### Results for niobium vacancies: calculated density of states near the Fermi level, outward shift of the neighbours and maximum shift of a host atom

Listed below are the density of states near the Fermi level, outward shift of the neighbours and maximum shift of a host atom of 13 niobium vacancies, as obtained from calculations at the PBE level with the unnamed plane-wave code.

```json
[
  {"crystal": "TaNb3P4", "crystal structure": "Pm", "defect": "Nb vacancy (site 2 of 3), cell of 31 atoms", "DOS within 0.4 eV of the Fermi level (states/eV per atom)": 0.6, "mean outward shift of neighbours (Å)": -0.488, "max. shift of a host atom (Å)": 1.367},
  {"crystal": "NbW", "crystal structure": "Cmmm", "defect": "Nb vacancy, cell of 31 atoms", "DOS within 0.4 eV of the Fermi level (states/eV per atom)": 0.7, "mean outward shift of neighbours (Å)": -0.072, "max. shift of a host atom (Å)": 0.104},
  {"crystal": "Nb3WSi8", "crystal structure": "Immm", "defect": "Nb vacancy (site 2 of 2), cell of 35 atoms", "DOS within 0.4 eV of the Fermi level (states/eV per atom)": 0.4, "mean outward shift of neighbours (Å)": -0.041, "max. shift of a host atom (Å)": 0.074},
  {"crystal": "Nb2CrB2", "crystal structure": "P4/mbm", "defect": "Nb vacancy, cell of 29 atoms", "DOS within 0.4 eV of the Fermi level (states/eV per atom)": 0.5, "mean outward shift of neighbours (Å)": -0.011, "max. shift of a host atom (Å)": 0.047},
  {"crystal": "TaNb2VC3", "crystal structure": "R3m", "defect": "Nb vacancy (3-fold site), cell of 27 atoms", "DOS within 0.4 eV of the Fermi level (states/eV per atom)": 0.5, "mean outward shift of neighbours (Å)": 0.002, "max. shift of a host atom (Å)": 0.137},
  {"crystal": "Ta3Nb2VN6", "crystal structure": "P3", "defect": "Nb vacancy (3-fold site), cell of 35 atoms", "DOS within 0.4 eV of the Fermi level (states/eV per atom)": 0.3, "mean outward shift of neighbours (Å)": 0.030, "max. shift of a host atom (Å)": 0.036},
  {"crystal": "TiTa2NbC4", "crystal structure": "R3m", "defect": "Nb vacancy, cell of 31 atoms", "DOS within 0.4 eV of the Fermi level (states/eV per atom)": 0.3, "mean outward shift of neighbours (Å)": 0.040, "max. shift of a host atom (Å)": 0.066},
  {"crystal": "NbC", "crystal structure": "NiAs type", "defect": "Nb vacancy, cell of 35 atoms", "DOS within 0.4 eV of the Fermi level (states/eV per atom)": 0.5, "mean outward shift of neighbours (Å)": 0.043, "max. shift of a host atom (Å)": 0.070},
  {"crystal": "Hf2Nb3WN6", "crystal structure": "P3m1", "defect": "Nb vacancy (site 2 of 3), cell of 47 atoms", "DOS within 0.4 eV of the Fermi level (states/eV per atom)": 0.4, "mean outward shift of neighbours (Å)": 0.064, "max. shift of a host atom (Å)": 0.091},
  {"crystal": "HfNbCN", "crystal structure": "R3m", "defect": "Nb vacancy, cell of 27 atoms", "DOS within 0.4 eV of the Fermi level (states/eV per atom)": 0.3, "mean outward shift of neighbours (Å)": 0.075, "max. shift of a host atom (Å)": 0.126},
  {"crystal": "Ta2NbCN2", "crystal structure": "Pm", "defect": "Nb vacancy, cell of 35 atoms", "DOS within 0.4 eV of the Fermi level (states/eV per atom)": 0.3, "mean outward shift of neighbours (Å)": 0.078, "max. shift of a host atom (Å)": 0.129},
  {"crystal": "NbN", "crystal structure": "WC type", "defect": "Nb vacancy, −0.5% biaxial strain in the (0001) plane, cell of 35 atoms", "DOS within 0.4 eV of the Fermi level (states/eV per atom)": 0.2, "mean outward shift of neighbours (Å)": 0.110, "max. shift of a host atom (Å)": 0.158},
  {"crystal": "Nb3CN2", "crystal structure": "P-6m2", "defect": "Nb vacancy (next to 3 C and 3 N), cell of 23 atoms", "DOS within 0.4 eV of the Fermi level (states/eV per atom)": 0.3, "mean outward shift of neighbours (Å)": 0.117, "max. shift of a host atom (Å)": 0.140}
]
```

The largest maximum shift of a host atom in the table belongs to the Nb vacancy in TaNb3P4, with 1.367 Å. At the other end of the range lies the Nb vacancy in Ta3Nb2VN6, with 0.036 Å. For the crystals listed, outward shift of the neighbours and maximum shift of a host atom appear to be unrelated, at least in any clear way.